# Calculated mean nearest-neighbour distance, density of states near the Fermi level and work function of films with (001) faces

This table lists the mean nearest-neighbour distance, density of states near the Fermi level and work function of 15 films with (001) faces. All values were calculated with PBE in Quantum ESPRESSO 7.5.

| crystal | crystal structure | film | mean nearest-neighbour distance (Å) | DOS within 0.2 eV of the Fermi level (states/eV per atom) | work function (eV) |
|---|---|---|---|---|---|
| MoO2(001) | P4_2/mnm | 4.8 Å | 1.8804 | 0.348 | 3.210 |
| WO2(001) | rutile | 4.1 Å | 1.9620 | 0.295 | 3.209 |
| Ti3CN2(001) | Immm | 13.6 Å | 2.0864 | 0.401 | 2.952 |
| TaC(001) | rock salt | 9.0 Å | 2.1394 | 0.315 | 3.521 |
| Ta3Nb2C5(001) | – | 11 Å, Nb at the surface | 2.1897 | 0.336 | 3.579 |
| ZrC(001) | – | 12 Å, Zr at the surface | 2.3064 | 0.166 | 4.075 |
| FeCo(001) | Imma | 16.1 Å | 2.4349 | 0.740 | 4.872 |
| MoSi(001) | P2_13 | 9.8 Å | 2.5007 | 0.723 | 4.128 |
| NiCu4(001) | C2/m | 16.3 Å | 2.5031 | 0.484 | 4.420 |
| Cu2Pd(001) | – | 11 Å, Pd at the surface | 2.5684 | 0.521 | 5.123 |
| YNi(001) | Pnma | 8.2 Å | 2.6142 | 0.757 | 3.122 |
| TiGe2(001) | Fddd | 8.8 Å | 2.6193 | 0.957 | 3.864 |
| Ru(001) | – | 10 Å, Ru at the surface | 2.6344 | 1.543 | 4.833 |
| HfVAs(001) | – | 7 Å, As at the surface | 2.6427 | 0.674 | 2.895 |
| PtSn4(001) | Ccce | 6.5 Å | 2.6807 | 0.522 | 4.095 |

In this set, Ru(001) has the highest density of states near the Fermi level: 1.543 states/eV per atom. ZrC(001) lies at the other end, with 0.166 states/eV per atom. A rough rule holds in this set. A higher density of states near the Fermi level tends to come with a larger mean nearest-neighbour distance. Treat it as a tendency only. The trend does not hold for every pair. Compare MoO2(001) with ZrC(001). The density of states near the Fermi level of MoO2(001) is 0.348 states/eV per atom, that of ZrC(001) is 0.166 states/eV per atom. But the mean nearest-neighbour distance of MoO2(001) is smaller, at 1.8804 Å against 2.3064 Å. Look also at YNi(001) and PtSn4(001). Here YNi(001) has the higher density of states near the Fermi level of the two, with 0.757 states/eV per atom against 0.522 states/eV per atom. Still, its mean nearest-neighbour distance of 2.6142 Å is smaller than the 2.6807 Å found for PtSn4(001). Split the table in two. The 4 crystals that contain carbon have a mean density of states near the Fermi level of 0.304 states/eV per atom. The others have a mean of 0.688 states/eV per atom.